### Calculated density of states near the Fermi level, change in volume per atom and distance to the site's neighbours of point defects in crystals that contain zirconium

For 11 point defects in crystals that contain zirconium, the density of states near the Fermi level, change in volume per atom and distance to the site's neighbours were calculated with PBE in GPAW, and the results are collected in the table.

```
crystal,crystal structure,defect,DOS within 0.4 eV of the Fermi level (states/eV per atom),change in volume (%),mean distance to neighbours (Å)
Zr3Ti4NbN8,Pm,12.5% S,0.375,6.985,2.499
ZrHfCN,R3m,25% Pb,0.275,5.044,2.486
ZrN,NiAs type,25% C,0.280,2.111,2.297
ZrHfGa3Au,R3m,"Sn-doped, cell of 24 atoms",0.561,1.872,2.783
YZr2Ti,P3m1,16.7% Lu,1.333,1.855,3.209
ZrGa6W,C2/m,8.33% Ge,0.320,0.728,2.856
ZrHfCo4Si4,Cmmm,8.33% Ge,0.595,0.695,2.323
ZrW2,cubic Laves,25% Sc,0.602,-0.259,3.202
ZrSi,Pnma,"12.5% Nb, −0.75% biaxial strain in the (010) plane",0.348,-0.830,2.748
Zr3CN2,P-3m1,8.33% Ta,0.306,-1.081,2.236
LaZr3Si4,Pm,"16.7% Nb, −0.75% biaxial strain in the (001) plane",0.438,-1.286,2.768
```

There is a tendency for a higher density of states near the Fermi level to go with a larger distance to the site's neighbours. The trend does not hold everywhere. Compared with ZrGa6W with 8.33% Ge, ZrHfCo4Si4 with 8.33% Ge has a higher density of states near the Fermi level (0.595 states/eV per atom against 0.320 states/eV per atom), but its distance to the site's neighbours is smaller (2.323 Å against 2.856 Å).